Using GPAW and PBE, we calculated the densities of states near the Fermi level for 6 crystals that contain hafnium, and the table shows the results. Unlike the other properties, the mean atomic mass needs no calculation beyond simple arithmetic, since it comes straight from the formula.

```
crystal      structure  mean atomic mass (u)  DOS within 0.2 eV of the Fermi level (states/eV per atom)
Zr3Hf             Pmmm                   113                                                        1.5
Hf3Zn             Pmm2                   150                                                        0.9
Ba3Hf3Al2N2      P-4m2                   103                                                        0.7
Hf2ZnGeP4          I-4                    77                                                        0.4
Zr2HfWSi4           Pm                    82                                                        0.5
Hf3WSi4           Pmm2                   104                                                        0.5
```

Of all the crystals here, Zr3Hf has the highest density of states near the Fermi level (1.5 states/eV per atom) and Hf2ZnGeP4 the lowest (0.4 states/eV per atom). Look down the table and a trend appears: crystals whose density of states near the Fermi level is higher usually have a mean atomic mass that is higher. The trend does not hold for Zr3Hf and Hf3Zn. With 1.5 states/eV per atom against 0.9 states/eV per atom, Zr3Hf is the one whose density of states near the Fermi level is higher, but its mean atomic mass is lower (113 u against 150 u).